**Crystals of space group P4/nmm that contain sulfur compared by maximum atomic spin moment and volume per atom**

The values in the following table, the maximum atomic spin moment and volume per atom of 8 crystals of space group P4/nmm that contain sulfur, were obtained from PBE calculations in VASP 6.6.1.

| crystal | max. spin moment of an atom (μB) | volume per atom (Å³) |
|---|---|---|
| FeS | 1.4 | 15.5 |
| LiGdSO | 6.8 | 16.2 |
| NdHS | 2.9 | 16.6 |
| YFeAsS | 1.9 | 19.8 |
| FeSbAsS | 2.0 | 20.2 |
| FeBiAsS | 2.0 | 21.4 |
| CeAsS | 0.6 | 21.9 |
| GdSeS | 6.7 | 22.0 |

For these crystals, there is no evident connection between the maximum atomic spin moment and the volume per atom. LiGdSO and GdSeS have nearly the same maximum atomic spin moment, 6.8 μB and 6.7 μB, but clearly different volumes per atom, 16.2 Å³ and 22.0 Å³. Whether each of these crystals can be made is not something these calculations can decide, and some of them have so far existed only on paper.